**Band gaps for a set of crystals that contain oxygen**

The table below lists the band gaps of 12 crystals that contain oxygen, as calculated with SCAN+rVV10 in VASP. All structures entered the calculations in the form obtained from an earlier relaxation with r2SCAN. The mean atomic mass is given for reference. It is determined by the formula rather than by the calculations.

```
crystal           band gap (eV)  mean atomic mass (u)
ZrO2 (Pbca)                4.33                  41.1
ZrO2 (fluorite)            3.86                  41.1
AsO2 (C2/c)                2.48                  35.6
AlCuO2 (R-3m)              2.23                  30.6
Ba6Ni5O15 (R32)            0.98                  52.2
LuMoO4 (Cmmm)              0.41                  55.8
Sr3Cd2O5 (Immm)            0.17                  56.8
NbO2 (rutile)              0.00                  41.6
LaTeO (Cmce)               0.00                  94.2
LaYTe2O2 (Aea2)            0.00                  85.8
YTeO (Cmce)                0.00                  77.5
La2BiO2 (I4/mmm)           0.00                 103.8
```

In most cases, the crystals whose mean atomic mass is higher are those whose band gap is smaller. One exception is Sr3Cd2O5. Its mean atomic mass of 56.8 u exceeds the 41.6 u of NbO2, while its band gap, at 0.17 eV, is larger than that of NbO2, at 0.00 eV. For the 3 crystals that contain lanthanum, the mean band gap amounts to 0.00 eV, compared with 1.61 eV for the remainder of the table. For ZrO2 (Pbca) and NbO2, the mean atomic masses are nearly equal (41.1 u, 41.6 u), whereas the band gaps, 4.33 eV and 0.00 eV, differ markedly.